# Crystals with the rock-salt structure: volume per atom and longitudinal speed of sound

For this table we took 8 crystals with the rock-salt structure and ran r2SCAN calculations in GPAW 26.7.0 to get their volume per atom and longitudinal speed of sound.

\begin{tabular}{lrr}
\hline
crystal & volume per atom (Å³) & longitudinal speed of sound (km/s) \\
\hline
PbTe & 34.687 & 3.1 \\
NaBr & 26.380 & 3.5 \\
SnSb & 28.764 & 3.8 \\
GeTe & 26.443 & 4.3 \\
TaP & 16.093 & 5.4 \\
InN & 12.601 & 6.2 \\
YP & 22.899 & 6.4 \\
HfC & 12.548 & 6.4 \\
\hline
\end{tabular}

- For volume per atom, the range ran from 12.548 Å³ for HfC up to 34.687 Å³ for PbTe.
- There was a rough trend the other way round: a higher longitudinal speed of sound tended to come with a smaller volume per atom.
- YP and InN were among the cases that broke the trend. With 6.4 km/s, YP had a longitudinal speed of sound that was higher than the 6.2 km/s of InN, and still its volume per atom of 22.899 Å³ was larger than the 12.601 Å³ of InN.